# Crystals that contain ruthenium, calculated density, density of states near the Fermi level and volume per atom

Calculations with PBEsol in SIESTA 5.4.2 gave the density, density of states near the Fermi level and volume per atom shown here. The set covers 6 crystals that contain ruthenium. Mean atomic mass comes from the formula, not from the calculations.

```
crystal             density (g/cm³)  DOS within 0.2 eV of the Fermi level (states/eV per atom)  volume per atom (Å³)  mean atomic mass (u)
NiPd2RuSi4 (Pm)                7.42                                                       0.23                 13.57                    61
CaRu2As2 (I4/mmm)              7.25                                                       0.31                 17.97                    78
RuSO (Cmmm)                    6.15                                                       0.62                 13.43                    50
BaSrRu2O6 (Amm2)               6.94                                                       0.64                 12.52                    52
NiCu2Ru2 (Immm)               10.65                                                       0.75                 12.10                    78
Pd3Ru (Cu3Au type)            12.31                                                       1.50                 14.18                   105
```

In most cases, where the mean atomic mass is higher, the density is higher. CaRu2As2 goes against this. Its mean atomic mass is higher than that of NiPd2RuSi4 (78 u against 61 u). Yet its density is lower (7.25 g/cm³ against 7.42 g/cm³).